The following table gives the Debye temperature and volume per atom of 18 crystals of space group Cm, as calculated with PET-OMAD-S in UPET. Unlike the other columns, the mean atomic mass was derived from the formula of each crystal rather than calculated.

| crystal | mean atomic mass (u) | elastic Debye temperature (K) | volume per atom (Å³) |
|---|---|---|---|
| Sc2AlGaB2N6 | 24.36 | 665.9 | 10.186 |
| Si8SnC3 | 31.62 | 634.2 | 15.424 |
| HfTiC2 | 62.59 | 611.1 | 11.138 |
| Ga4B3P7 | 37.72 | 558.5 | 15.938 |
| Ti2Ta4WC7 | 77.68 | 549.1 | 10.553 |
| Al3Ga3As2N4 | 41.33 | 544.8 | 13.911 |
| Ti4Al3Mo | 46.05 | 457.2 | 15.772 |
| MgZnO2 | 30.42 | 455.8 | 11.863 |
| B6Sb5As | 62.38 | 439.3 | 17.059 |
| ZrSi5Ge5C | 50.57 | 339.4 | 20.065 |
| Si2Sn | 58.29 | 326.7 | 24.350 |
| GaIn3AsN3 | 66.39 | 315.6 | 17.084 |
| Al2Ga2InAs5 | 68.28 | 303.8 | 23.802 |
| Al2GaInSb2P2 | 68.00 | 288.3 | 25.470 |
| ZnCd3Se4 | 89.81 | 192.8 | 26.628 |
| MgZn3Hg2Se6 | 91.29 | 192.3 | 24.987 |
| ScNbSiGeTe8 | 104.95 | 188.1 | 27.241 |
| Si3GeSnPb3 | 112.15 | 186.9 | 29.151 |

A tendency was apparent for the volume per atom to be smaller in crystals whose Debye temperature was higher. An exception to this tendency was Ga4B3P7: its Debye temperature was higher than that of MgZnO2 (558.5 K against 455.8 K), yet its volume per atom was larger (15.938 Å³ against 11.863 Å³). Averaged over the 3 crystals that contain germanium, the Debye temperature was 238.1 K, compared with 435.7 K for the remaining crystals.